Listed: 7 crystals of space group Imm2, with their band gap, transverse speed of sound and volume per atom from PBE calculations in the unnamed code.

```
crystal       band gap (eV)  transverse speed of sound (km/s)  volume per atom (Å³)
LaYAl2O6               4.18                               4.2                10.817
Hf2SiSnO8              2.38                               3.5                11.565
Hf3Pb3N8               0.00                               2.5                14.747
Si4Ge4SnC              0.00                               3.4                20.636
HfPtSe2S2              0.39                               1.6                23.102
Ca3Al2GaSb             0.00                               2.9                27.006
Cs3Rb2Ca2As3           0.18                               1.6                39.302
```

The volume per atom tends to be smaller where the transverse speed of sound is higher. Si4Ge4SnC and Hf3Pb3N8 go against this. Si4Ge4SnC has the higher transverse speed of sound (3.4 km/s against 2.5 km/s), yet its volume per atom is larger: 20.636 Å³ against 14.747 Å³.